Elastic constant C13, volume per atom and Young's modulus across crystals that contain arsenic

What follows is a table of 14 crystals that contain arsenic. The elastic constant C13, volume per atom and Young's modulus in it were calculated at the PBE level with VASP.

| crystal | structure | C13 (GPa) | volume per atom (Å³) | Young's modulus (GPa) |
|---|---|---|---|---|
| K2Ca2BiAs | P4mm | 13.15 | 37.78 | 24.7 |
| In2AsN | P-4m2 | 60.77 | 22.11 | 67.4 |
| In4As3P | I-42m | 39.47 | 28.80 | 67.9 |
| Al3Sb2As | I-4m2 | 39.51 | 27.92 | 79.5 |
| MgAl2As2 | R-3m | 33.01 | 21.93 | 86.2 |
| Al3Ga2SbAs4 | R3m | 27.63 | 24.93 | 88.5 |
| ZnGeAs2 | I-42d | 42.55 | 23.53 | 91.5 |
| Al4SbAs2P | P-42m | 47.39 | 24.38 | 95.1 |
| GaAlAs2 | P3m1 | 27.61 | 23.64 | 97.8 |
| AlGa4As5 | R3m | 28.02 | 23.73 | 99.8 |
| Al2GaAs3 | P3m1 | 31.07 | 23.61 | 99.9 |
| BeGeAs2 | I-42d | 43.03 | 20.33 | 124.5 |
| SrAs2O6 | P-31m | 49.71 | 13.00 | 148.2 |
| B3SbAsP | P3m1 | 37.36 | 14.67 | 257.4 |

Looking down the columns, crystals with a larger volume per atom usually show a lower Young's modulus. Compare Al4SbAs2P with In2AsN. Although Al4SbAs2P has the larger volume per atom, 24.38 Å³ against 22.11 Å³, its Young's modulus of 95.1 GPa is higher than that of In2AsN, 67.4 GPa. Among the 3 crystals that contain phosphorus, the mean Young's modulus is 140.1 GPa. The remaining crystals give 91.6 GPa.

Keep in mind that volumes from PBE tend to be a little larger than measured ones, which makes the densities a little too low.